## Crystals of space group P3m1 that contain carbon: calculated maximum zone-centre phonon frequency without LO shift, formation energy and lattice parameter a

For 7 crystals of space group P3m1 that contain carbon, the table reports the maximum zone-centre phonon frequency without LO shift, formation energy and lattice parameter a. All entries come from HSE06 calculations that we run in the unnamed plane-wave code.

```
crystal    max. phonon at Γ, no LO shift (cm⁻¹)  formation energy (eV/atom)  a (Å)
HfTa2SiC4                                 724.5                     -0.0648   3.35
ZrTa2SiC4                                 721.4                     -0.0593   3.36
VMoSi2C4                                  847.3                      0.0615   3.08
SiC                                       958.4                     -0.3068   3.07
Ta2NbSiC4                                 756.6                     -0.0276   3.29
HfMoSi2C4                                 783.9                      0.1056   3.21
WMoSi2C4                                  840.3                      0.2253   3.09
```

- Sorting by maximum zone-centre phonon frequency without LO shift instead of by lattice parameter a reverses the order of the crystals without exception.
- Averaged over the 3 crystals that contain tantalum, the lattice parameter a is 3.33 Å. The other crystals give a mean of 3.11 Å.
- With 3.36 Å, ZrTa2SiC4 reaches the largest lattice parameter a of the set. SiC marks the other end with 3.07 Å.